**Gallium-doped crystals that contain sulfur: change in volume per atom, distance to the site's neighbours and maximum gap near the Fermi level**

We calculate the change in volume per atom, distance to the site's neighbours and maximum gap near the Fermi level of 12 gallium-doped crystals that contain sulfur with r2SCAN, using VASP, and collect the results in the table below.

| crystal | crystal structure | defect | change in volume (%) | mean distance to neighbours (Å) | max. gap near the Fermi level (eV) |
|---|---|---|---|---|---|
| Pb3Se2S | Immm | Ga-doped, cell of 30 atoms | −1.94 | 3.0048 | 0.5 |
| Mg2Cd2Te3S | Pmm2 | Ga-doped, cell of 32 atoms | −0.12 | 2.7532 | 1.5 |
| MnS | R-3m | Ga-doped, cell of 28 atoms | 0.18 | 2.5999 | 0.5 |
| Zn3TeSeS | Imm2 | Ga-doped, cell of 30 atoms | 1.18 | 2.5520 | 0.9 |
| ZnS | zinc blende | Ga-doped, cell of 32 atoms | 1.66 | 2.4663 | 2.1 |
| Cu2HgSiS4 | Pmn2_1 | Ga-doped, cell of 32 atoms | −0.49 | 2.4642 | 0.6 |
| ZnCd2SeS2 | Imm2 | Ga-doped, cell of 30 atoms | 1.39 | 2.4548 | 1.4 |
| Zn2Cd2SeS3 | Cm | Ga-doped, cell of 32 atoms | −0.38 | 2.4503 | 1.5 |
| CdZnS2 | P-4m2 | Ga-doped, cell of 32 atoms | −0.06 | 2.3603 | 1.8 |
| Cd3HgS4 | P-43m | Ga-doped, cell of 32 atoms | −0.57 | 2.3240 | 1.1 |
| Sr2SnS4 | Ama2 | Ga-doped, cell of 28 atoms | −1.79 | 2.2949 | 3.0 |
| AlAgS2 | I-42d | Ga-doped, cell of 32 atoms | 0.19 | 2.2836 | 2.4 |

Although the distance to the site's neighbours of Ga-doped ZnS (2.4663 Å) is close to that of Ga-doped Cu2HgSiS4 (2.4642 Å), the two differ clearly in maximum gap near the Fermi level, with 2.1 eV and 0.6 eV. The maximum gap near the Fermi level mostly decreases as the distance to the site's neighbours increases: a larger distance to the site's neighbours usually comes with a smaller maximum gap near the Fermi level. Compared with Ga-doped Cd3HgS4, Ga-doped ZnS has a larger distance to the site's neighbours (2.4663 Å against 2.3240 Å) but a larger maximum gap near the Fermi level (2.1 eV against 1.1 eV), contrary to the trend. Another exception involves Ga-doped Mg2Cd2Te3S and Ga-doped Cu2HgSiS4. The distance to the site's neighbours of Ga-doped Mg2Cd2Te3S is larger, at 2.7532 Å compared with 2.4642 Å, but its maximum gap near the Fermi level of 1.5 eV is larger than the 0.6 eV of Ga-doped Cu2HgSiS4.